Table of Fermi velocity and density of states near the Fermi level: crystals of space group R-3m

Values: Fermi velocity and density of states near the Fermi level of 14 crystals of space group R-3m, obtained from PBE calculations run in GPAW.

| crystal | mean Fermi velocity (×10⁵ m/s) | DOS within 0.2 eV of the Fermi level (states/eV per atom) |
|---|---|---|
| MgCoO2 | 1.2 | 0.675 |
| Ti2Si | 2.1 | 0.532 |
| BaZrS2 | 3.9 | 0.514 |
| HfTaSi2 | 4.7 | 0.542 |
| ScAlAs2 | 4.8 | 0.191 |
| IrRu | 6.8 | 0.940 |
| Cd2SbCl | 6.8 | 0.278 |
| Cd2BiCl | 6.9 | 0.328 |
| ZnGeTe2 | 7.0 | 0.306 |
| CuSbTe2 | 7.9 | 0.337 |
| AlInBi2 | 8.1 | 0.616 |
| In2SN | 9.2 | 0.247 |
| AlSb | 13.1 | 0.537 |
| As | 15.7 | 0.440 |

The Fermi velocity ranges from 1.2 ×10⁵ m/s for MgCoO2 to 15.7 ×10⁵ m/s for As. These data show no clear trend of Fermi velocity with density of states near the Fermi level. Similar in density of states near the Fermi level, at 0.532 states/eV per atom and 0.537 states/eV per atom, Ti2Si and AlSb differ clearly in Fermi velocity, at 2.1 ×10⁵ m/s and 13.1 ×10⁵ m/s.